Minimum direct gap, electron affinity and ionisation energy for a set of films with (10-10) faces

Below are the minimum direct gap, electron affinity and ionisation energy of 6 films with (10-10) faces. All values come from PBE+D4 calculations run in CP2K. The crystal structures used here had been relaxed beforehand with PBEsol.

| crystal | crystal structure | film | minimum direct gap (eV) | electron affinity (eV) | ionisation energy (eV) |
|---|---|---|---|---|---|
| ZnO(10-10) | wurtzite | 8.4 Å | 1.1 | 4.761 | 5.85 |
| BP(10-10) | wurtzite | 16.5 Å | 1.5 | 4.495 | 5.00 |
| SiC(10-10) | P6_3mc | 10.7 Å, H-capped | 2.8 | 2.209 | 5.00 |
| GaN(10-10) | wurtzite | 11.0 Å | 1.6 | 4.006 | 5.64 |
| ZnTe(10-10) | wurtzite | 11.1 Å | 1.7 | 3.344 | 5.08 |
| ZnS(10-10) | P6_3mc | 10.9 Å | 1.0 | 4.070 | 5.08 |

The largest minimum direct gap in the table belongs to SiC(10-10), at 2.8 eV, and the smallest to ZnS(10-10), at 1.0 eV. As a rule, a larger electron affinity goes along with a smaller minimum direct gap in this table.

The trend does not hold for ZnO(10-10) and ZnS(10-10). Although ZnO(10-10) has the larger electron affinity (4.761 eV against 4.070 eV), its minimum direct gap is larger: 1.1 eV against 1.0 eV. Averaged over the 3 crystals that contain zinc, the minimum direct gap is 1.3 eV, compared with 2.0 eV for all others.